The calculations used PBE+D3(BJ) as implemented in VASP. They were carried out for 9 crystals that contain gallium. The table gives the resulting density and band gap.

| crystal | structure | density (g/cm³) | band gap (eV) |
|---|---|---|---|
| GaCo | CsCl type | 9.224 | 0.00 |
| GaP | wurtzite | 4.145 | 1.38 |
| GaSb3 | Fm-3m | 7.450 | 0.00 |
| GaN | zinc blende | 6.035 | 1.68 |
| Ga8TeS7 | Pm | 4.159 | 1.00 |
| GaSb | zinc blende | 5.505 | 0.00 |
| GaS | P6_3/mmc | 3.923 | 1.56 |
| Ga3Sb | I4/mmm | 6.583 | 0.00 |
| GaSe | P6_3/mmc | 5.017 | 0.82 |

The mean band gap is 0.00 eV for the 3 crystals that contain antimony. For the rest it is 1.07 eV. The band gap and the density tend to move in opposite directions. This holds for most entries. GaN and Ga8TeS7 go against this tendency. GaN has the larger band gap, 1.68 eV against 1.00 eV. Yet its density is higher, 6.035 g/cm³ against 4.159 g/cm³.